**Calculated bulk modulus, maximum zone-centre phonon frequency without LO shift, Poisson's ratio and minimum optical phonon frequency of crystals of space group P-4m2**

The data set covers 10 crystals of space group P-4m2. For each of them it gives the bulk modulus, maximum zone-centre phonon frequency without LO shift, Poisson's ratio and minimum optical phonon frequency, calculated with SevenNet-0 using SevenNet.

| crystal | bulk modulus (GPa) | max. phonon at Γ, no LO shift (cm⁻¹) | Poisson's ratio | min. optical phonon at Γ (cm⁻¹) |
|---|---|---|---|---|
| CuSbTe2 | 42 | 159 | 0.454 | 35.0 |
| Mg2CuAgAs2 | 76 | 229 | 0.427 | 49.2 |
| Cu2PF | 95 | 367 | 0.417 | 40.9 |
| Gd2AuSb4 | 65 | 152 | 0.406 | 28.4 |
| TiCo3Rh3W | 208 | 199 | 0.392 | 80.9 |
| TaCo3Rh3W | 217 | 199 | 0.384 | 71.5 |
| YGaN2 | 111 | 510 | 0.359 | 149.7 |
| ZrNbO4 | 138 | 535 | 0.351 | 100.6 |
| VAl2Mo5 | 218 | 311 | 0.338 | 134.1 |
| Si7Sn | 78 | 420 | 0.289 | 90.9 |

Sorting by Poisson's ratio brings out a trend: the minimum optical phonon frequency is mostly lower where the Poisson's ratio is higher, even if not in every case. Not every pair follows this. YGaN2 has a higher Poisson's ratio than Si7Sn, 0.359 against 0.289, yet its minimum optical phonon frequency is higher: 149.7 cm⁻¹ against 90.9 cm⁻¹.

With a Poisson's ratio of 0.427 against 0.406 for Gd2AuSb4, Mg2CuAgAs2 has the higher Poisson's ratio of the two. Here too the tendency fails, since the minimum optical phonon frequency of Mg2CuAgAs2 (49.2 cm⁻¹) is higher than that of Gd2AuSb4 (28.4 cm⁻¹). A mean Poisson's ratio of 0.433 is found for the 3 crystals that contain copper, and one of 0.360 for all others. Of all entries, CuSbTe2 has the highest Poisson's ratio (0.454) and Si7Sn the lowest (0.289).